Calculated values of mean nearest-neighbour distance, band gap, work function and density of states near the Fermi level for films with (11-20) faces

Using the unnamed code with r2SCAN, I obtained the mean nearest-neighbour distance, band gap, work function and density of states near the Fermi level of 11 films with (11-20) faces, listed in the table below.

```
crystal             crystal structure                     film  mean nearest-neighbour distance (Å)  band gap (eV)  work function (eV)  DOS within 0.2 eV of the Fermi level (states/eV per atom)
ThAg2(11-20)                   P6/mmm                   12.0 Å                                2.950            0.0               3.722                                                      0.906
CaLa2Lu3(11-20)                     –  11 Å, Ca at the surface                                3.387            0.0               2.782                                                      1.378
ZnNiSe2(11-20)                   R-3m                    3.6 Å                                2.314            0.0               5.051                                                      0.952
HfTiCN(11-20)                     R3m                    4.7 Å                                2.084            0.0               3.393                                                      0.287
LiOsO3(11-20)                    R-3c                    5.1 Å                                1.862            0.0               5.101                                                      0.578
WMoN2(11-20)                     P3m1                    8.7 Å                                1.984            0.0               4.123                                                      0.525
Si5C3(11-20)                     P3m1                    4.8 Å                                1.817            0.0               4.652                                                      0.104
MoP(11-20)                    WC type                    6.4 Å                                2.402            0.0               4.598                                                      0.682
ThCd2(11-20)                        –   8 Å, Th at the surface                                3.058            0.0               4.042                                                      0.971
Cd3SeS2(11-20)                  P-3m1                    5.8 Å                                2.696            0.0               4.980                                                      0.249
Ti2CoNi2Si4(11-20)               P3m1                    7.7 Å                                2.296            0.0               4.414                                                      0.551
```

CaLa2Lu3(11-20) has the largest mean nearest-neighbour distance in the table, at 3.387 Å, while the smallest mean nearest-neighbour distance, 1.817 Å, belongs to Si5C3(11-20). In general, the density of states near the Fermi level is higher where the mean nearest-neighbour distance is larger, though not in every case. The tendency does not hold for Cd3SeS2(11-20) and LiOsO3(11-20). The mean nearest-neighbour distance of Cd3SeS2(11-20) is larger (2.696 Å, against 1.862 Å for LiOsO3(11-20)). Its density of states near the Fermi level is lower (0.249 states/eV per atom, against 0.578 states/eV per atom).